The table lists the maximum gap near the Fermi level and maximum atomic spin moment of 12 point defects in crystals that contain cadmium, calculated with HSE06 in VASP. The structures were relaxed beforehand with PBEsol.

```
crystal	crystal structure	defect	max. gap near the Fermi level (eV)	max. spin moment of an atom (μB)
Mg3CdS4	R3m	Cu-doped, −1.5% biaxial strain in the (111) plane, cell of 32 atoms	2.561	0.535
CdZnS2	P3m1	Zn vacancy (site 2 of 2), cell of 31 atoms	2.249	0.288
CdAs2O6	P-31m	Mo-doped, cell of 27 atoms	2.028	0.817
MgCdTe2	P3m1	Mg vacancy, cell of 35 atoms	1.822	0.189
CdSe	zinc blende	25% Mn	1.492	4.458
ZnCd2TeSe2	Cm	Cd vacancy (site 4 of 4), cell of 35 atoms	1.294	0.246
ZnCdSnO4	Imma	Cd-on-Sn antisite, cell of 28 atoms	1.228	0.409
Cd2SeS	P3m1	P-doped, cell of 36 atoms	1.133	0.204
CdTe	zinc blende	In-doped, cell of 32 atoms	1.068	0.099
Cd2Sb2O7	Fd-3m	Sb vacancy, cell of 43 atoms	1.010	0.768
Cd2TeS	R3m	Cd vacancy (next to 1 S and 3 Te), cell of 27 atoms	0.499	0.282
CdHgTeS	P3m1	S-on-Cd antisite, cell of 36 atoms	0.220	0.461
```

The maximum atomic spin moment ranges from 0.099 μB for In-doped CdTe to 4.458 μB for CdSe with 25% Mn. The maximum atomic spin moment does not follow the maximum gap near the Fermi level in any clear way here.